For 9 crystals of space group Fm-3m that contain oxygen, the lattice parameter a and minimum direct gap were calculated with PBEsol in GPAW. The values are given below.

```
crystal        a (Å)  minimum direct gap (eV)
Na6Te2ClO8F  10.7296                      3.0
Na6Se2ClO8F  10.3812                      3.9
BaSrZr2O6     8.3056                      3.2
Ba2TaAsO6     8.2699                      2.2
CaWPb2O6      8.2639                      2.3
K2NbBiO6      8.1373                      0.6
KYSn2O6       8.0317                      1.7
ZnWPb2O6      7.9671                      2.7
CaAsO3        7.7586                      1.7
```

A larger minimum direct gap tends to go with a larger lattice parameter a, though not in every case. ZnWPb2O6 and Ba2TaAsO6 run against this. ZnWPb2O6 has the larger minimum direct gap (2.7 eV against 2.2 eV), but its lattice parameter a, 7.9671 Å, is smaller than the 8.2699 Å of Ba2TaAsO6. Whether each of these crystals can actually be made is not established by such calculations, and some are known only on paper.